### Overview of band gap and surface energy for films that contain phosphorus

Here we collect 20 films that contain phosphorus and their band gap and surface energy. Every value was calculated with PBE, using the unnamed code.

| crystal | crystal structure | film | band gap (eV) | surface energy (J/m²) |
|---|---|---|---|---|
| Ta2AsP(010) | Imm2 | 5.1 Å | 0.0 | 2.59 |
| NbPS(001) | Immm | 6.0 Å | 0.0 | 1.31 |
| Al4GaP5(100) | Imm2 | 7.8 Å | 1.5 | 0.87 |
| LiMgP(10-10) | P-62m | 11.3 Å | 0.6 | 0.86 |
| Al2Ga3P5(11-20) | R3m | 7.8 Å | 1.4 | 0.80 |
| AlP(10-10) | wurtzite | 10.1 Å | 1.8 | 0.79 |
| AlGa2AsP2(11-20) | P3m1 | 5.9 Å | 0.5 | 0.77 |
| Al2GaIn2P5(11-20) | R3m | 6.0 Å | 0.7 | 0.73 |
| AlGa2P3(010) | Imm2 | 17.5 Å | 1.1 | 0.73 |
| Ga3As2P(100) | Imm2 | 8.0 Å | 1.1 | 0.60 |
| BaCdPF(100) | P4/nmm | 13.1 Å | 1.1 | 0.59 |
| Ga4SbAs2P(010) | Cm | 6.2 Å | 0.3 | 0.55 |
| InB3Sb2P2(11-20) | R3m | 9.3 Å | 0.4 | 0.53 |
| AlGaIn2P4(11-20) | P3m1 | 4.0 Å | 2.0 | 0.48 |
| AlTlAsP(010) | Pm | 6.2 Å | 0.6 | 0.47 |
| InP(110) | zinc blende | 4.2 Å | 1.8 | 0.47 |
| InTlP2(11-20) | R3m | 8.5 Å | 0.8 | 0.47 |
| In2PN(11-20) | P3m1 | 9.7 Å | 0.3 | 0.35 |
| In3AsP2(110) | P4mm | 8.5 Å | 0.0 | 0.31 |
| In2SbP(11-20) | P3m1 | 8.9 Å | 1.0 | 0.29 |

- The surface energy and the band gap show no obvious trend against each other in this set.
- Al4GaP5(100) and LiMgP(10-10) have nearly the same surface energy (0.87 J/m² and 0.86 J/m²), but clearly different band gaps (1.5 eV and 0.6 eV).
- Ta2AsP(010) comes out with the highest surface energy, at 2.59 J/m², while In2SbP(11-20) has the lowest surface energy, at 0.29 J/m².